The density and shear modulus of 13 crystals of space group Pm-3m were computed with PBEsol. Quantum ESPRESSO 7.5 was used for all runs, and the table shows the results.

```
crystal   density (g/cm³)  shear modulus (GPa)
V4C3N                 6.1               220.20
Ti3InN4               6.4               152.78
Sc3SnC                4.9                88.14
KNa3I4                3.6                 7.99
Mg3PCl3               2.5                37.36
Li8SeO3               2.5                33.56
Ca4TeSe3              4.1                31.72
BaCa3S4               3.2                34.90
K3TeF                 3.1                15.21
Sc3CdC                4.7                50.30
HfNb3C4               9.3               213.18
CdNi3C                9.0                71.54
Rb3KF4                3.6                15.20
```

As a tendency, the shear modulus is higher in crystals whose density is higher. Compare KNa3I4 with Mg3PCl3. The density is 3.6 g/cm³ for KNa3I4 and 2.5 g/cm³ for Mg3PCl3. The shear modulus is 7.99 GPa for KNa3I4 and 37.36 GPa for Mg3PCl3, so it is lower for the crystal with the higher density. Rb3KF4 and Li8SeO3 also break the trend. Rb3KF4 has the higher density (3.6 g/cm³ against 2.5 g/cm³), but its shear modulus is lower (15.20 GPa against 33.56 GPa). The 5 crystals that contain carbon have a mean density of 6.8 g/cm³. The others have a mean of 3.6 g/cm³.